This table gives the maximum zone-centre phonon frequency without LO shift and minimum direct gap of 18 crystals that contain silver as calculated with PBEsol in VASP. Calculations of this kind do not show whether all of these crystals can be made, and some of them exist only on paper.

```json
[
  {"crystal": "SrAgSF (P4/nmm)", "max. phonon at Γ, no LO shift (cm⁻¹)": 310.64, "minimum direct gap (eV)": 1.220},
  {"crystal": "Ba2AgClO2 (R-3m)", "max. phonon at Γ, no LO shift (cm⁻¹)": 547.89, "minimum direct gap (eV)": 2.713},
  {"crystal": "HfBeAg2S4 (I-42m)", "max. phonon at Γ, no LO shift (cm⁻¹)": 477.84, "minimum direct gap (eV)": 1.845},
  {"crystal": "KAgO2 (P2_1/c)", "max. phonon at Γ, no LO shift (cm⁻¹)": 546.32, "minimum direct gap (eV)": 0.844},
  {"crystal": "AgGaS2 (R3m)", "max. phonon at Γ, no LO shift (cm⁻¹)": 370.35, "minimum direct gap (eV)": 0.748},
  {"crystal": "NaAgO2 (C2/m)", "max. phonon at Γ, no LO shift (cm⁻¹)": 578.55, "minimum direct gap (eV)": 1.045},
  {"crystal": "CdAg2SiTe4 (I-42m)", "max. phonon at Γ, no LO shift (cm⁻¹)": 344.04, "minimum direct gap (eV)": 0.223},
  {"crystal": "Zn2AgBO4 (I-42m)", "max. phonon at Γ, no LO shift (cm⁻¹)": 872.14, "minimum direct gap (eV)": 1.244},
  {"crystal": "AlAgAs2P2 (C2)", "max. phonon at Γ, no LO shift (cm⁻¹)": 394.42, "minimum direct gap (eV)": 1.148},
  {"crystal": "YAgSO (P3m1)", "max. phonon at Γ, no LO shift (cm⁻¹)": 479.32, "minimum direct gap (eV)": 0.997},
  {"crystal": "K3Cr2AgO8 (P-3m1)", "max. phonon at Γ, no LO shift (cm⁻¹)": 979.52, "minimum direct gap (eV)": 2.135},
  {"crystal": "Rb2InAgCl6 (Fm-3m)", "max. phonon at Γ, no LO shift (cm⁻¹)": 287.40, "minimum direct gap (eV)": 0.764},
  {"crystal": "Cs2AgAuCl6 (I4/mmm)", "max. phonon at Γ, no LO shift (cm⁻¹)": 322.98, "minimum direct gap (eV)": 0.570},
  {"crystal": "NaTa2AgO6 (R3)", "max. phonon at Γ, no LO shift (cm⁻¹)": 924.76, "minimum direct gap (eV)": 1.955},
  {"crystal": "NaSc2AgO4 (C2/m)", "max. phonon at Γ, no LO shift (cm⁻¹)": 537.67, "minimum direct gap (eV)": 2.827},
  {"crystal": "AgCSN (P6_3mc)", "max. phonon at Γ, no LO shift (cm⁻¹)": 2206.36, "minimum direct gap (eV)": 2.146},
  {"crystal": "LiTa2AgSe6 (R3)", "max. phonon at Γ, no LO shift (cm⁻¹)": 298.13, "minimum direct gap (eV)": 0.697},
  {"crystal": "Ga2CuAgO4 (P-6m2)", "max. phonon at Γ, no LO shift (cm⁻¹)": 725.02, "minimum direct gap (eV)": 1.123}
]
```

The maximum zone-centre phonon frequency without LO shift spans from 287.40 cm⁻¹ for Rb2InAgCl6 to 2206.36 cm⁻¹ for AgCSN. In most pairs of crystals, the one with the higher maximum zone-centre phonon frequency without LO shift also has the larger minimum direct gap. KAgO2 and SrAgSF go against this tendency: KAgO2 has the higher maximum zone-centre phonon frequency without LO shift (546.32 cm⁻¹ against 310.64 cm⁻¹), yet its minimum direct gap is smaller, 0.844 eV against 1.220 eV. With a maximum zone-centre phonon frequency without LO shift of 547.89 cm⁻¹ for Ba2AgClO2 and 546.32 cm⁻¹ for KAgO2, the two crystals are almost alike in this respect, yet their minimum direct gap differs markedly, 2.713 eV compared with 0.844 eV.